Work function and density of states near the Fermi level across films that contain silicon

Each row is one of 9 films that contain silicon, with its calculated work function and density of states near the Fermi level. The method was PBE+rVV10L, and the program was VASP 6.6.1. PBEsol was used for the relaxation that preceded these calculations.

```
crystal,crystal structure,film,work function (eV),DOS within 0.2 eV of the Fermi level (states/eV per atom)
TiSi(010),Cmmm,6.2 Å,3.692,0.74
ZrTiSi2(010),Pmn2_1,20.1 Å,2.753,0.49
VWSi4(010),Cmmm,3.9 Å,4.423,1.19
Ni2SiGe(100),–,"9 Å, Ge at the surface",4.657,0.37
PtSi(010),Pnma,3.6 Å,5.089,0.61
TiPtSi2(010),Pmn2_1,10.9 Å,4.186,0.55
TiPdSi2(010),Pmn2_1,11.4 Å,4.657,0.58
CoNiSi4(110),C2/m,10.8 Å,5.064,0.42
ZrSi2(001),Cmcm,7.3 Å,4.343,0.38
```

- The largest work function belongs to PtSi(010) (5.089 eV), and the smallest work function to ZrTiSi2(010) (2.753 eV).
- The work function does not follow the density of states near the Fermi level in any clear way.
- The 4 crystals that contain titanium have a mean work function of 3.822 eV. The others average 4.715 eV.